**Lattice parameter b and lattice parameter c of crystals of space group P1 that contain germanium**

We calculated lattice parameter b and lattice parameter c for 13 crystals of space group P1 that contain germanium with PBE, using SIESTA 5.4.2. The table gives the results. The mean atomic mass is derived from the formula rather than computed.

| crystal | b (Å) | c (Å) | mean atomic mass (u) |
|---|---|---|---|
| MgSiGeSnN4 | 5.519 | 6.95 | 37.47 |
| CaMgGe4O10 | 5.629 | 7.00 | 32.18 |
| Mg3ZnSi2Ge2N8 | 5.438 | 6.59 | 28.24 |
| SiGeSnO6 | 5.193 | 5.83 | 35.05 |
| Mg3Si2Ge2SnN8 | 5.506 | 6.72 | 31.57 |
| SiGeC2O8 | 6.256 | 6.27 | 21.06 |
| Zn4SiGe2SnN8 | 5.579 | 6.56 | 41.60 |
| YInSiGeO7 | 5.629 | 5.72 | 37.86 |
| Mg3CdSi2Ge2N8 | 5.499 | 6.70 | 31.18 |
| Co2Ni2Si3Ge | 5.908 | 6.36 | 49.02 |
| Mg4SiGe2SnN8 | 5.623 | 6.77 | 31.33 |
| Co2Ni2SiGe3 | 5.955 | 6.58 | 60.15 |
| MgSi2Ge2Sn3N8 | 5.585 | 7.44 | 43.37 |

The lattice parameter c is largest for MgSi2Ge2Sn3N8, at 7.44 Å, and smallest for YInSiGeO7, at 5.72 Å. The lattice parameter c and the lattice parameter b show no clear relation in this table. The mean lattice parameter c is 6.88 Å for the 7 crystals that contain magnesium and 6.22 Å for the remainder.